Below are 11 films that contain magnesium with their band gap and ionisation energy, all computed at the PBEsol level using SIESTA 5.4.2. Before these calculations, the crystal structures were relaxed with PBE.

\begin{tabular}{lrrrr}
\hline
crystal & crystal structure & film & band gap (eV) & ionisation energy (eV) \\
\hline
CsMgCl3(11-20) & P6\_3/mmc & 14.9 Å & 4.88 & 6.5 \\
MgWO4(001) & P2/c & 10.0 Å & 3.45 & 7.5 \\
MgTiO3(11-20) & R-3 & 5.1 Å & 3.13 & 6.7 \\
MgScGaO4(11-20) & R3m & 8.3 Å & 3.06 & 5.7 \\
Mg2SeS(11-20) & P3m1 & 8.3 Å & 3.04 & 6.2 \\
Mg4TeSe3(11-20) & R3m & 10.8 Å & 2.22 & 5.6 \\
MgZn4Te4Se(100) & Imm2 & 6.5 Å & 1.62 & 5.3 \\
MgZnO2(11-20) & R-3m & 7.6 Å & 0.70 & 4.6 \\
SrMg2N2(11-20) & P-3m1 & 7.3 Å & 0.67 & 2.9 \\
MgBe2Pb2S5(100) & C2/m & 6.4 Å & 0.66 & 5.4 \\
MgSnP2(110) & I-42d & 6.3 Å & 0.60 & 5.2 \\
\hline
\end{tabular}

On the whole, entries whose band gap is larger also show a higher ionisation energy. MgZnO2(11-20) runs against this trend: its band gap is larger than that of MgBe2Pb2S5(100) (0.70 eV against 0.66 eV), yet its ionisation energy, at 4.6 eV, is lower than the 5.4 eV of MgBe2Pb2S5(100).

A further case is SrMg2N2(11-20) against MgSnP2(110). With 0.67 eV, SrMg2N2(11-20) has the larger band gap (against 0.60 eV), but its ionisation energy is lower, at 2.9 eV compared with 5.2 eV. Of all entries, CsMgCl3(11-20) has the largest band gap, at 4.88 eV, and MgSnP2(110) the smallest, at 0.60 eV.